In the table I have put together the distance to the site's neighbours and change in volume per atom of 17 point defects in crystals that contain silicon. I calculated every value myself in GPAW at the PBE level.

```
crystal    crystal structure                                             defect  mean distance to neighbours (Å)  change in volume (%)
SiGe2Pb                  R3m                                             25% Ga                           2.4983                  -4.7
Si4Ge                   R-3m                          B-doped, cell of 30 atoms                           2.0925                  -3.0
Si6Ge5C                 Pmm2                          B-doped, cell of 24 atoms                           1.9888                  -1.2
Si6GeSn5                P3m1                         Mg-doped, cell of 36 atoms                           2.6395                  -0.1
Si5Ge7                  P3m1                                           3.57% As                           2.5031                   0.3
Si                      Ia-3                         Al-doped, cell of 32 atoms                           2.4939                   0.3
Si13Ge                   R3m                         Al-doped, cell of 42 atoms                           2.4445                   0.6
Si5GeN8                   Pm                          C-doped, cell of 42 atoms                           1.8367                   0.8
Si4GeC3                P-43m                          B-doped, cell of 32 atoms                           2.0730                   0.8
SrHg2Si2                Imm2  12.5% Al, −1.2% biaxial strain in the (001) plane                           2.6351                   0.9
SiGe                      Pm                         In-doped, cell of 32 atoms                           2.5944                   1.7
LaInPtSi2               Pmm2                                             25% Ge                           2.6726                   1.8
SiC                   P6_3mc                                            12.5% B                           2.0145                   2.5
TiSiC2                  P3m1                                              25% B                           2.0997                   5.5
NbSiC2                  P3m1                                           16.7% Bi                           2.5099                   9.2
NiSi2               fluorite                                           12.5% Bi                           2.6034                  12.0
MoSi2C3                 P3m1                                             25% Sb                           2.3994                  18.5
```

I also checked whether the distance to the site's neighbours depends on the change in volume per atom, but the values in the table show no clear link. Averaged over the 9 crystals that contain germanium, the change in volume per atom is -0.5 %. For the remaining crystals the average is 6.3 %.